Table of shear modulus, lattice parameter a and bulk modulus for crystals of space group P31m that contain antimony

Each of the 9 crystals of space group P31m that contain antimony in the table was calculated with PBE in the unnamed plane-wave code, and the columns give the shear modulus, lattice parameter a and bulk modulus that came out.

```
crystal,shear modulus (GPa),a (Å),bulk modulus (GPa)
In6Sb2AsP3,23.82,7.5974,47
Al5GaSb6,28.50,7.5987,49
In6SbAs2P3,25.39,7.5081,50
Al3In3Sb2As3P,28.55,7.4191,53
Al3In3Sb2AsP3,28.25,7.2824,55
Al6Sb3As2P,33.12,7.2500,58
Al3In3SbAs3P2,31.03,7.2625,58
Al3In3SbAs2P3,31.25,7.1980,58
Al6Sb3AsP2,33.93,7.2005,60
```

A lower bulk modulus is usually found in the crystals with a larger lattice parameter a, although not in every case. An example that breaks the trend is Al5GaSb6, which has a larger lattice parameter a than In6Sb2AsP3 (7.5987 Å and 7.5974 Å) but a bulk modulus that is higher (49 GPa and 47 GPa). Sorted from the largest lattice parameter a to the smallest lattice parameter a, the list starts with Al5GaSb6 at 7.5987 Å and ends with Al3In3SbAs2P3 at 7.1980 Å.

Whether a given crystal can be made is outside what these calculations reveal, and a few of those listed exist only on paper.